Formation energy, mean nearest-neighbour distance and density of crystals that contain germanium, calculated values

The following table gives the formation energy, mean nearest-neighbour distance and density for 16 crystals that contain germanium. These values come from r2SCAN calculations carried out in VASP 6.6.1. The column of mean atomic mass is determined by the formula, not by the calculations.

```
crystal        structure  mean atomic mass (u)  formation energy (eV/atom)  mean nearest-neighbour distance (Å)  density (g/cm³)
ZrNbGe2O6           Amm2                    43                     -2.2221                               1.9253             5.13
BaRh2Ge2          I4/mmm                    98                     -0.8308                               2.6407             7.59
LaNi2Ge2          I4/mmm                    80                     -0.7164                               2.5477             7.70
HfTaSiGe          P2_1/m                   115                     -0.4945                               2.5684            11.51
NiPtSiGe              Pm                    89                     -0.4763                               2.3561            10.39
Nb3Ni3Si2GeSn         Pm                    70                     -0.3461                               2.3913             7.47
Ge2BiSbS5             Cm                    71                     -0.2426                               2.4896             4.76
GeBi2Se4           I-4m2                   115                     -0.2311                               2.8544             6.91
GeSn2Te2Se         P-3m1                   107                     -0.2238                               3.0125             6.24
GeSnTe2             C2/m                   112                     -0.1141                               3.0125             6.25
TiWGe2              Pmm2                    94                     -0.0946                               2.6536            10.02
Ca2PtGe3          P6/mmm                    82                     -0.0267                               2.6525             4.81
SiGe2SnPb8        I4/mmm                   162                      0.1963                               3.0779             8.63
GeSn                P2/c                    96                      0.2731                               2.7422             6.86
Si2GePb5              Cm                   146                      0.3317                               2.7336             7.27
Si3Ge2SnC2          Cmm2                    47                      0.3831                               2.0806             4.75
```

The mean atomic mass mostly increases together with the mean nearest-neighbour distance. Compared with HfTaSiGe, GeSn has a larger mean nearest-neighbour distance (2.7422 Å against 2.5684 Å) but a lower mean atomic mass (96 u against 115 u), contrary to the trend.